For 12 point defects in crystals that contain tin, distance to the site's neighbours and change in volume per atom were calculated with GFN1-xTB, using tblite.

| crystal | crystal structure | defect | mean distance to neighbours (Å) | change in volume (%) |
|---|---|---|---|---|
| Si5Sn | P-3m1 | 10% P | 2.37 | -1.86 |
| SiGe4Sn3 | P-43m | 25% P | 2.53 | -10.92 |
| Si2Sn | Cm | Ga-doped, cell of 36 atoms | 2.54 | -0.25 |
| Ge2Sn | P-3m1 | P-doped, cell of 24 atoms | 2.55 | -0.24 |
| Si3Ge4Sn | Pmm2 | 6.25% As | 2.55 | -0.67 |
| Si4Ge3Sn | Pmm2 | 12.5% P, +4.5% biaxial strain in the (010) plane | 2.55 | -0.64 |
| Si7Sn | R3 | 12.5% Al | 2.61 | 0.38 |
| SiGe5Sn4 | Imm2 | 5% Sb | 2.64 | -0.01 |
| Si2Ge3Sn | I-4m2 | In-doped, cell of 30 atoms | 2.68 | -0.56 |
| Si3Ge3Sn2 | Cm | Bi-doped, cell of 32 atoms | 2.70 | 0.75 |
| Ge3Sn2 | Cm | 8.33% Sb | 2.81 | 1.61 |
| SiGeSn2 | P-4m2 | 12.5% Sb | 2.82 | 1.06 |

Of all crystals here, SiGeSn2 with 12.5% Sb has the largest distance to the site's neighbours and Si5Sn with 10% P the smallest. A larger distance to the site's neighbours is mostly found in crystals whose change in volume per atom is larger.

The trend fails for Ga-doped Si2Sn against Si3Ge4Sn with 6.25% As. Change in volume per atom: -0.25 % and -0.67 %. Distance to the site's neighbours: 2.54 Å and 2.55 Å. So Ga-doped Si2Sn has the larger change in volume per atom, yet its distance to the site's neighbours is smaller. The tendency also fails for P-doped Ge2Sn and In-doped Si2Ge3Sn. With -0.24 % against -0.56 %, P-doped Ge2Sn has the larger change in volume per atom, while its distance to the site's neighbours is smaller: 2.55 Å against 2.68 Å. Averaged over the 9 crystals that contain germanium, the distance to the site's neighbours is 2.65 Å. The remaining crystals average 2.51 Å.